Below you will find 8 crystals of three elements, together with their effective electron mass and band gap. These numbers were calculated using SIESTA and PW91. A separate method, PBEsol, was used to relax the crystal structures before these calculations were run. The mean atomic mass in the table is not a result of the calculations. It follows directly from the chemical formula.

| crystal | structure | mean atomic mass (u) | electron mass (mₑ) | band gap (eV) |
|---|---|---|---|---|
| TaCuS3 | Pnma | 68 | 0.84 | 0.4 |
| Sn4SeS7 | R3m | 65 | 0.38 | 0.9 |
| MgNiO2 | R-3m | 29 | 1.88 | 1.5 |
| ScInN2 | R-3m | 47 | 0.69 | 1.9 |
| Mg4CdS5 | I-4m2 | 37 | 0.25 | 2.8 |
| ScTaO4 | Cmc2_1 | 48 | 2.10 | 3.4 |
| Li4BrCl3 | P4/mmm | 27 | 0.43 | 3.4 |
| Ca4ZnO5 | R-3m | 31 | 0.55 | 3.5 |

There is no clear link between the effective electron mass and the mean atomic mass among these crystals.